**Computed net spin moment per atom and volume per atom for a set of crystals of three elements**

Here we look at 18 crystals of three elements. Their net spin moment per atom and volume per atom, as listed below, are results of calculations with r2SCAN, performed in VASP.

| crystal | net moment per atom (μB) | volume per atom (Å³) |
|---|---|---|
| NaCrO2 (R-3m) | 0.8 | 10.17 |
| HfTiF6 (Fm-3m) | 0.2 | 17.01 |
| TaVO4 (Pmn2_1) | 0.3 | 11.21 |
| Fe2Ni4Ir3 (Imm2) | 1.1 | 12.30 |
| GdInO3 (P3m1) | 1.4 | 13.30 |
| NaMnH3 (cubic perovskite) | 0.0 | 10.49 |
| LiMn2O4 (spinel) | 0.7 | 9.43 |
| NaCrSe2 (R-3m) | 0.8 | 20.64 |
| Mn4Al5Co (P4/mmm) | 1.0 | 12.98 |
| Co2Cu2Ag (R-3m) | 0.7 | 12.50 |
| CrPdO2 (C2/m) | 0.0 | 11.22 |
| CoPtMo2 (P3m1) | 0.4 | 14.56 |
| Na4CuO3 (Cc) | 0.1 | 14.09 |
| Cr2AlN (P6_3/mmc) | 1.2 | 11.65 |
| RbCoCl3 (P6_3/mmc) | 0.6 | 25.20 |
| KVF3 (cubic perovskite) | 0.6 | 14.10 |
| Ti3VO8 (Cmmm) | 0.1 | 10.29 |
| Ti2TaCo6 (C222) | 0.6 | 12.57 |

Although NaCrO2 and Ti3VO8 have almost equal volume per atom, 10.17 Å³ and 10.29 Å³, their values of net spin moment per atom are clearly different, 0.8 μB and 0.1 μB. The net spin moment per atom does not follow the volume per atom in any clear way here.